This table gives calculated longitudinal speed of sound and elastic constant C12 for 13 crystals of four elements. The method is PET-MAD-S 1.6, and the program is UPET.

| crystal | longitudinal speed of sound (km/s) | C12 (GPa) |
|---|---|---|
| CdHgTeSe (R3m) | 2.963 | 33 |
| Cd4Hg2Te3Se3 (P3m1) | 3.041 | 35 |
| GaIn5SbAs5 (P3m1) | 4.008 | 39 |
| GaIn2As2P (P3m1) | 4.422 | 40 |
| Ga2SbAsN2 (P3m1) | 4.498 | 99 |
| TiTa2Nb2Ru5 (P4/mmm) | 4.601 | 147 |
| Mg4CdSe2S3 (R3m) | 5.009 | 44 |
| Ga2In2N3F3 (R3) | 5.233 | 112 |
| SrCaCu2P2 (P-3m1) | 5.493 | 34 |
| Ti4PdPt3Si4 (P-43m) | 5.738 | 140 |
| Ta2WCN2 (P3m1) | 6.074 | 156 |
| Ga5BAs2N4 (P3m1) | 6.389 | 87 |
| Nb2Si2CN (P4mm) | 7.400 | 193 |

Crystals with a higher longitudinal speed of sound mostly have a higher elastic constant C12 as well. Compare SrCaCu2P2 with Ga2SbAsN2: a higher longitudinal speed of sound for SrCaCu2P2 (5.493 km/s against 4.498 km/s) comes with a lower elastic constant C12 (34 GPa against 99 GPa). Among the 3 crystals that contain selenium, the mean elastic constant C12 is 37 GPa. The other crystals give a mean of 105 GPa.